# Crystals that contain caesium, calculated formation energy and minimum direct gap

The table below lists the formation energy and minimum direct gap of 14 crystals that contain caesium, calculated at the MS2 level with VASP 6.6.1.

```
crystal          structure  formation energy (eV/atom)  minimum direct gap (eV)
CsLuC2O6              C2/c                     -2.1826                     5.15
CsCdF3    cubic perovskite                     -2.4492                     4.84
CsYS2                 R-3m                     -2.0211                     3.07
CsLuS2                R-3m                     -1.9217                     3.03
CsLaS2                R-3m                     -2.0261                     2.96
CsCdCl3   cubic perovskite                     -1.5730                     2.80
Cs2Y2S3O                Pm                     -2.1649                     2.39
Cs2SnSe3              C2/m                     -1.0303                     2.32
CsBiS2                R-3m                     -0.8165                     1.90
CsCdBr3   cubic perovskite                     -1.3812                     1.65
Cs2PbSe3              C2/m                     -0.8510                     1.41
Cs2PtC2              P-3m1                     -0.0056                     1.31
Cs2PtSi2             P-3m1                      0.1114                     0.48
Cs2PtGe2             P-3m1                     -0.0182                     0.35
```

Crystals whose formation energy is higher mostly show a smaller minimum direct gap. CsLuS2 and Cs2Y2S3O are an exception: the formation energy of CsLuS2 is higher (-1.9217 eV/atom against -2.1649 eV/atom), but its minimum direct gap of 3.03 eV is larger than that of Cs2Y2S3O (2.39 eV).